# Calculated mean nearest-neighbour distance and band gap of films with (11-20) faces

This table lists 13 films with (11-20) faces with their mean nearest-neighbour distance and band gap. All values were calculated with r2SCAN in VASP 6.6.1.

```
crystal,crystal structure,film,mean nearest-neighbour distance (Å),band gap (eV)
BaSrO2(11-20),P-6m2,5.5 Å,2.406,1.2
LuB2(11-20),P6/mmm,6.4 Å,2.001,0.0
Sn3Te2Se(11-20),P-3m1,6.5 Å,2.968,0.0
TaNbC2(11-20),R-3m,4.7 Å,2.167,0.0
LiNbO3(11-20),R3c,5.1 Å,1.853,4.0
Ba2N(11-20),R-3m,7.8 Å,2.512,0.0
GaInN2(11-20),R-3m,9.4 Å,2.029,0.0
TaNbCN(11-20),P3m1,6.0 Å,2.077,0.0
InAgSn(11-20),P3m1,6.9 Å,2.810,0.0
MgCdSe2(11-20),R3m,10.8 Å,2.556,2.3
Al3NiCu(11-20),P-3m1,4.1 Å,2.424,0.0
TaWN2(11-20),P-6m2,5.8 Å,2.091,0.0
InNiAg(11-20),P3m1,6.6 Å,2.659,0.0
```

Knowing the mean nearest-neighbour distance of a crystal here says little about its band gap. At the top end of the mean nearest-neighbour distance range stands Sn3Te2Se(11-20) with 2.968 Å. The bottom end is LiNbO3(11-20) with 1.853 Å.